What follows is a table of band gap, mean nearest-neighbour distance and lattice parameter c for 8 crystals of space group I4_1md that contain oxygen, all of it calculated with LDA in SIESTA.

```
crystal  band gap (eV)  mean nearest-neighbour distance (Å)  c (Å)
TiSiO4            1.43                                 1.78   5.69
HfSiO4            3.13                                 1.80   5.95
SnSiO4            2.23                                 1.80   5.94
AlIrO4            0.00                                 1.87   5.94
GaIrO4            0.00                                 1.92   6.14
HfVO4             0.00                                 1.92   6.02
IrRuO4            0.00                                 1.93   6.23
HfTiO4            2.35                                 1.95   6.12
```

If I sort the table by lattice parameter c, IrRuO4 comes out on top at 6.23 Å and TiSiO4 at the bottom at 5.69 Å. I see a general tendency for the mean nearest-neighbour distance to be larger when the lattice parameter c is larger. It is a tendency, not a law.

The rule does not hold for HfSiO4 compared with AlIrO4. Its lattice parameter c is larger (5.95 Å versus 5.94 Å), but its mean nearest-neighbour distance is smaller (1.80 Å versus 1.87 Å). If I separate the 3 crystals that contain silicon from the others, their mean lattice parameter c comes to 5.86 Å, compared with 6.09 Å.